Below you'll find minimum direct gap and electron affinity for 7 films with (100) faces. These are calculated values (PBEsol, run in VASP).

| crystal | crystal structure | film | minimum direct gap (eV) | electron affinity (eV) |
|---|---|---|---|---|
| NbBiTe4(100) | Pmn2_1 | 7.6 Å | 0.4 | 4.520 |
| In5P3N2(100) | Imm2 | 5.8 Å | 0.9 | 4.413 |
| Al2Ga2InP5(100) | I-4m2 | 3.9 Å | 1.7 | 3.816 |
| ZnCd2SeS2(100) | Imm2 | 4.1 Å | 2.2 | 3.697 |
| LiGaS2(100) | Pna2_1 | 16.4 Å | 2.5 | 3.608 |
| BaAl2Te4(100) | I422 | 8.5 Å | 2.1 | 3.437 |
| Li2ScInO4(100) | I-4m2 | 8.5 Å | 2.9 | 2.736 |

Broadly, the crystals with a larger electron affinity are the ones with a smaller minimum direct gap, though there are exceptions. ZnCd2SeS2(100) and BaAl2Te4(100) go against it. The electron affinity of ZnCd2SeS2(100) is larger than that of BaAl2Te4(100) (3.697 eV and 3.437 eV), but the minimum direct gap of ZnCd2SeS2(100) is larger: 2.2 eV compared with 2.1 eV. At the top end for electron affinity is NbBiTe4(100) with 4.520 eV. At the bottom is Li2ScInO4(100) with 2.736 eV.